For 9 crystals that contain tantalum, the table reports the volume per atom and formation energy, computed at the PBE level in VASP.

```
crystal	structure	volume per atom (Å³)	formation energy (eV/atom)
Ta3In	Fm-3m	18.91	0.23
ZrTaMo	Cmmm	18.82	0.08
Ta3Fe	Fm-3m	16.17	0.02
TaNbPt6	P4/mmm	15.97	-0.53
TaNb3B3C	R3m	11.96	-0.62
Ta7WCN5	Amm2	11.94	-0.75
Zr3Ta2Nb2N7	R3m	11.34	-1.29
Ta2WCN2	P3m1	10.85	-0.77
Ta5WN6	C2/m	10.80	-0.82
```

The volume per atom and the formation energy broadly increase together: where the volume per atom is larger, the formation energy is usually higher. Zr3Ta2Nb2N7 and Ta2WCN2 run against the tendency: with a volume per atom of 11.34 Å³ against 10.85 Å³, Zr3Ta2Nb2N7 has the larger volume per atom, whereas its formation energy, -1.29 eV/atom against -0.77 eV/atom, is lower. Within the table, the volume per atom is largest for Ta3In, at 18.91 Å³, and smallest for Ta5WN6, at 10.80 Å³. For the 4 crystals that contain nitrogen, the volume per atom averages 11.23 Å³. The other crystals average 16.37 Å³.